## Results for single layers, density of states near the Fermi level and work function

For 8 single layers, I calculated density of states near the Fermi level and work function with LDA in CP2K 2026.2, and the table collects them. For the structures themselves, a prior relaxation with rev-vdW-DF2 was used.

| crystal | DOS within 0.2 eV of the Fermi level (states/eV per atom) | work function (eV) |
|---|---|---|
| CoI2 | 1.193 | 4.833 |
| FeCl2 | 0.802 | 5.550 |
| CoPI | 0.587 | 5.091 |
| Ti2MoSn2Se10 | 0.504 | 5.613 |
| TiCrTe4 | 0.406 | 5.176 |
| MnPSe3 | 0.346 | 5.059 |
| MnCrP2S6 | 0.267 | 4.504 |
| MnOF | 0.256 | 6.946 |

CoI2 has the highest density of states near the Fermi level here (1.193 states/eV per atom), and MnOF the lowest (0.256 states/eV per atom). There's no obvious connection between work function and density of states near the Fermi level in these numbers. For the 3 entries that contain manganese, the mean density of states near the Fermi level comes to 0.290 states/eV per atom. The remaining crystals average 0.698 states/eV per atom.